Computed basal-plane lattice thermal conductivity at 300 K and shear modulus: crystals of space group R3m

For 16 crystals of space group R3m, basal-plane lattice thermal conductivity at 300 K and shear modulus were calculated with PET-MAD-S 1.6, using UPET.

<table>
<tr><th>crystal</th><th>basal-plane lattice thermal conductivity at 300 K (W/(m K))</th><th>shear modulus (GPa)</th></tr>
<tr><td>Ge2SnN4</td><td>20</td><td>129.0</td></tr>
<tr><td>GaAlN2</td><td>167</td><td>121.8</td></tr>
<tr><td>GaAlP2</td><td>57</td><td>48.4</td></tr>
<tr><td>AlGa4As2P3</td><td>34</td><td>45.0</td></tr>
<tr><td>Al3GaInP5</td><td>45</td><td>43.5</td></tr>
<tr><td>Al5As3P2</td><td>65</td><td>42.4</td></tr>
<tr><td>InSiP</td><td>38</td><td>37.1</td></tr>
<tr><td>Ga5Sb3P2</td><td>19</td><td>34.8</td></tr>
<tr><td>Al5Sb3P2</td><td>28</td><td>32.3</td></tr>
<tr><td>AlInAs2</td><td>26</td><td>30.9</td></tr>
<tr><td>Ga7Sb6As</td><td>24</td><td>30.8</td></tr>
<tr><td>Al7Sb6As</td><td>31</td><td>28.1</td></tr>
<tr><td>In5SbAsP3</td><td>14</td><td>26.0</td></tr>
<tr><td>Al3GaInSb5</td><td>20</td><td>25.1</td></tr>
<tr><td>InAlSb2</td><td>15</td><td>22.5</td></tr>
<tr><td>In7Sb6As</td><td>11</td><td>21.4</td></tr>
</table>

The highest basal-plane lattice thermal conductivity at 300 K belongs to GaAlN2 (167 W/(m K)), the lowest to In7Sb6As (11 W/(m K)). A higher basal-plane lattice thermal conductivity at 300 K is mostly found in crystals whose shear modulus is higher. Compare Ge2SnN4 and InSiP: the shear modulus is higher for Ge2SnN4 (129.0 GPa, against 37.1 GPa), but the basal-plane lattice thermal conductivity at 300 K is lower (20 W/(m K), against 38 W/(m K)).